# Sheets that contain tellurium: mean nearest-neighbour distance, electron affinity and ionisation energy

Calculations with PBEsol in VASP provided the mean nearest-neighbour distance, electron affinity and ionisation energy for the 14 sheets that contain tellurium in the following table.

| crystal | mean nearest-neighbour distance (Å) | electron affinity (eV) | ionisation energy (eV) |
|---|---|---|---|
| Sn4TeSe4S3 | 2.655 | 5.29 | 5.93 |
| LaTe2I2 | 2.948 | 4.56 | 5.70 |
| Sc2TeSe2 | 2.720 | 4.68 | 5.61 |
| Bi6Te6SeS2 | 3.008 | 4.57 | 5.43 |
| Cu2TeS4 | 2.343 | 5.22 | 5.36 |
| Bi2Sb2Te5S | 2.964 | 4.46 | 5.07 |
| Sc2SnTe4 | 2.930 | 4.59 | 5.04 |
| GeSnSb4Te4Se4 | 2.854 | 4.75 | 4.89 |
| W2MoTe4Se2 | 2.625 | 3.59 | 4.88 |
| Pt3Te4S2 | 2.510 | 4.28 | 4.73 |
| Ga2Te2Se | 2.663 | 4.15 | 4.65 |
| TaIrTe4 | 2.686 | 4.37 | 4.44 |
| WGeTe3 | 2.560 | 4.28 | 4.38 |
| Ge4Te2SeS | 2.554 | 3.38 | 4.22 |

- At 5.29 eV, the electron affinity of Sn4TeSe4S3 is the largest in the table, while Ge4Te2SeS has the smallest, 3.38 eV.
- On the whole, the electron affinity follows the ionisation energy, with a higher ionisation energy usually accompanied by a larger electron affinity.
- For LaTe2I2 and GeSnSb4Te4Se4, the tendency is reversed. Although LaTe2I2 has the higher ionisation energy (5.70 eV against 4.89 eV), its electron affinity of 4.56 eV is smaller than that of GeSnSb4Te4Se4, 4.75 eV.
- The 3 crystals that contain tin have a mean electron affinity of 4.88 eV, while the others average 4.32 eV.